What follows is a table of 16 crystals that contain phosphorus. The band gap and volume per atom given for each were calculated in GPAW with r2SCAN. These calculations do not tell us whether every crystal listed can be made. Some of them have so far existed only on paper.

\begin{tabular}{lrrr}
\hline
crystal & structure & band gap (eV) & volume per atom (Å³) \\
\hline
Ge4P5N3 & R3 & 0.000 & 14.04 \\
Ga4Bi2SbP & I-42m & 0.000 & 27.84 \\
YPtP & half-Heusler & 0.000 & 20.63 \\
Cu3Sb2P4 & P-43m & 0.000 & 21.14 \\
Ta3Nb3As5P & Cm & 0.000 & 17.22 \\
Nb2Cd3P4 & P-43m & 0.000 & 22.06 \\
TaNbP2 & Imm2 & 0.000 & 15.88 \\
Ga2In2SbP3 & Cmm2 & 0.406 & 25.04 \\
Al4SbP2N & P-4m2 & 0.564 & 19.14 \\
AlInSbP & Pmm2 & 0.657 & 27.16 \\
Sr2ZnP2 & I4/mmm & 0.776 & 29.73 \\
Al2BAsP2 & I-4m2 & 1.013 & 18.15 \\
K4Li2AsP & Amm2 & 1.256 & 29.36 \\
B2AsP & Pm & 1.274 & 12.68 \\
AlGa2As2P & I-4m2 & 1.810 & 22.11 \\
Al3AsP2 & Imm2 & 1.821 & 21.33 \\
\hline
\end{tabular}

If one sorts the table by volume per atom, the band gap shows no clear pattern along the list. Taking the 6 crystals that contain arsenic on their own, we find a mean band gap of 1.196 eV. For the remaining crystals the mean is 0.240 eV.